Each row is one of 12 point defects in crystals that contain sulfur. The columns hold change in volume per atom and maximum gap near the Fermi level. The values come from LDA calculations run in CP2K 2026.2.

| crystal | crystal structure | defect | change in volume (%) | max. gap near the Fermi level (eV) |
|---|---|---|---|---|
| Pb4SeS3 | Cmmm | 12.5% Al, +1.5% biaxial strain in the (001) plane | -1.35 | 0.2 |
| MoS2 | P6_3/mmc | I-doped, cell of 24 atoms | 3.80 | 0.3 |
| Al2CdS4 | spinel | Si-doped, cell of 28 atoms | -0.04 | 1.4 |
| BiSCl | Pnma | 25% Sb | 6.27 | 0.6 |
| Zn2SeS | I-42m | 12.5% P | 0.06 | 1.3 |
| Sn3SeS5 | P3m1 | 20% Cl | 2.94 | 0.2 |
| Te4S5 | P1 | 6.25% Sb | -0.51 | 0.3 |
| SnS2 | CdI2 type | Se-doped, cell of 27 atoms | 0.97 | 0.9 |
| Zn6TeSe3S2 | Pm | Cl-doped, cell of 24 atoms | 1.33 | 0.5 |
| Bi2S2O | Cmme | I-doped, cell of 30 atoms | 3.45 | 0.7 |
| Zn3HgS4 | Pm | 16.7% Al, +2% biaxial strain in the (010) plane | 0.75 | 0.6 |
| SnSeS | P3m1 | Cl-doped, −1.2% biaxial strain in the (0001) plane, cell of 27 atoms | 1.26 | 0.7 |

Knowing the maximum gap near the Fermi level of a crystal here says little about its change in volume per atom.